The table lists the minimum optical phonon frequency, volume per atom and maximum zone-centre phonon frequency without LO shift of 11 crystals of space group P-4m2, calculated with PBE+D3(BJ) in CP2K.

| crystal | min. optical phonon at Γ (cm⁻¹) | volume per atom (Å³) | max. phonon at Γ, no LO shift (cm⁻¹) |
|---|---|---|---|
| ZnPbTe2 | 25 | 36.94 | 162.1 |
| In4Sb3As | 36 | 33.74 | 196.2 |
| SiGeSn2 | 53 | 28.23 | 322.1 |
| In2SbN | 50 | 24.26 | 390.3 |
| In2AsN | 69 | 21.65 | 403.6 |
| AlInP2 | 96 | 22.84 | 418.9 |
| Al2AsP | 117 | 21.54 | 421.8 |
| In2PN | 83 | 20.50 | 431.4 |
| GeSn2C | 71 | 22.27 | 458.6 |
| GePb4C3 | 29 | 22.18 | 486.9 |
| Si2GeC | 142 | 14.92 | 623.3 |

A higher minimum optical phonon frequency is mostly accompanied by a smaller volume per atom. Compared with GePb4C3, SiGeSn2 has a higher minimum optical phonon frequency (53 cm⁻¹ against 29 cm⁻¹), while its volume per atom is larger (28.23 Å³ against 22.18 Å³). Another exception concerns AlInP2 and In2AsN. Although AlInP2 has the higher minimum optical phonon frequency of the two (96 cm⁻¹ against 69 cm⁻¹), the volume per atom of AlInP2 is larger (22.84 Å³ against 21.65 Å³).